The table lists densities of states near the Fermi level for 14 crystals that contain selenium, calculated with r2SCAN in VASP 6.6.1. Atomic positions and cell parameters were taken from a preceding PBEsol relaxation. Mean atomic masses are obtained from the formulas, not from the calculations.

| crystal | structure | mean atomic mass (u) | DOS within 0.2 eV of the Fermi level (states/eV per atom) |
|---|---|---|---|
| LiAgSe | P4/mmm | 64.6 | 0.123 |
| HfSnSe4 | P-4m2 | 102.2 | 0.148 |
| KHf2InSe6 | Amm2 | 98.5 | 0.148 |
| Cd3TeSe2 | I4/mmm | 103.8 | 0.149 |
| SnPb4Se5 | I-4m2 | 134.2 | 0.194 |
| MnHgSeS | R3m | 91.6 | 0.227 |
| Hg3SeS2 | P-3m1 | 124.1 | 0.383 |
| PdPtTe2Se2 | P2/m | 119.1 | 0.384 |
| InAuTeSe | P4mm | 129.6 | 0.391 |
| TaNbSe5 | I4mm | 95.5 | 0.480 |
| Gd2TeSe | R-3m | 130.3 | 0.502 |
| HfSeSN2 | I-4m2 | 63.5 | 0.514 |
| Y4Te2Se | R-3m | 98.5 | 0.842 |
| Fe4TeSeS2 | P-6m2 | 61.8 | 0.847 |

Density of states near the Fermi level ranges from 0.123 states/eV per atom for LiAgSe to 0.847 states/eV per atom for Fe4TeSeS2. Density of states near the Fermi level and mean atomic mass do not follow each other in any evident way here. Y4Te2Se and Fe4TeSeS2 have nearly the same density of states near the Fermi level (0.842 states/eV per atom and 0.847 states/eV per atom) but clearly different mean atomic masses (98.5 u and 61.8 u). Mean density of states near the Fermi level: 0.519 states/eV per atom for the 6 crystals that contain tellurium, 0.277 states/eV per atom for the remaining crystals.